The table that follows reports the electron affinity, band gap, ionisation energy and surface energy of 13 films that contain sodium, each calculated with r2SCAN in GPAW 26.7.0.

\begin{tabular}{lrrrrrr}
\hline
crystal & crystal structure & film & electron affinity (eV) & band gap (eV) & ionisation energy (eV) & surface energy (J/m²) \\
\hline
Na2Se(110) & antifluorite & 19.3 Å & 2.280 & 2.52 & 4.8 & 0.40 \\
NaSbO3(100) & Pnma & 5.5 Å & 4.469 & 1.90 & 6.4 & 1.21 \\
Na3In2CoO6(010) & C2/m & 9.4 Å & 2.976 & 1.07 & 4.0 & 1.51 \\
NaCuSe(100) & P4/nmm & 6.0 Å & 2.916 & 0.66 & 3.6 & 0.45 \\
Na3PN2O6(010) & Imm2 & 15.7 Å & 2.823 & 2.74 & 5.6 & 0.25 \\
Na2S(111) & antifluorite & 3.8 Å & 1.281 & 2.85 & 4.1 & 0.30 \\
NaReO4(001) & I4\_1/a & 5.8 Å & 4.303 & 4.07 & 8.4 & 0.23 \\
NaNO2(110) & Imm2 & 14.8 Å & 3.207 & 2.79 & 6.0 & 0.17 \\
NaI(110) & rock salt & 6.8 Å & 2.022 & 3.66 & 5.7 & 0.26 \\
NaHO(010) & P2\_1/m & 8.4 Å & 1.197 & 3.29 & 4.5 & 0.52 \\
NaLuS2(11-20) & R-3m & 7.7 Å & 2.329 & 2.99 & 5.3 & 0.92 \\
NaBiF4(11-20) & R-3m & 4.0 Å & 1.915 & 5.04 & 7.0 & 0.26 \\
NaMgF3(001) & Pnma & 5.3 Å & 1.624 & 6.56 & 8.2 & 0.73 \\
\hline
\end{tabular}

- The highest ionisation energy in the table belongs to NaReO4(001) (8.4 eV), and the lowest belongs to NaCuSe(100) (3.6 eV).
- In general, the ionisation energy is higher where the band gap is larger, although the trend is not strict.
- The trend does not hold for NaHO(010) and NaSbO3(100). Although the band gap of NaHO(010), 3.29 eV, is larger than that of NaSbO3(100), 1.90 eV, its ionisation energy is lower, at 4.5 eV against 6.4 eV.